### Computed values of minimum direct gap, electron affinity and ionisation energy across films that contain gallium

For 9 films that contain gallium, the minimum direct gap, electron affinity and ionisation energy were calculated with PBEsol using GPAW. The results are collected in the following table. All calculations were performed on structures that had been relaxed beforehand with PBE.

```
crystal           crystal structure    film  minimum direct gap (eV)  electron affinity (eV)  ionisation energy (eV)
GaInSb2(11-20)                 P3m1   4.5 Å                     1.33                   3.785                    5.12
GaInAs2(11-20)                 P3m1   4.2 Å                     1.74                   3.730                    5.47
Ga2InAs3(010)                  Imm2  12.5 Å                     0.70                   4.133                    4.84
AlGaPN(11-20)                   R3m   7.1 Å                     0.93                   4.502                    5.43
Al3Ga2As3P2(100)               Imm2   8.0 Å                     1.20                   4.095                    5.30
CaGa2As2(11-20)                R-3m   8.1 Å                     0.23                   3.523                    3.75
AlGaIn2P4(11-20)               P3m1   8.1 Å                     1.80                   3.738                    5.50
GaInBiAs(11-20)                 R3m   4.5 Å                     1.42                   3.557                    4.64
Ga3Sb2As(11-20)                P3m1   8.6 Å                     0.88                   3.871                    4.60
```

No crystal in the table exceeds the minimum direct gap of AlGaIn2P4(11-20), which is 1.80 eV, and none falls below that of CaGa2As2(11-20), which is 0.23 eV. There is a general tendency for the ionisation energy to be higher in crystals with a larger minimum direct gap. One departure from the trend concerns GaInBiAs(11-20) and AlGaPN(11-20). With a minimum direct gap of 1.42 eV, GaInBiAs(11-20) lies above AlGaPN(11-20) at 0.93 eV, but its ionisation energy, 4.64 eV, is lower than that of AlGaPN(11-20), 5.43 eV. Averaged over the 5 crystals that contain indium, the minimum direct gap is 1.40 eV. For the others, the average is 0.81 eV.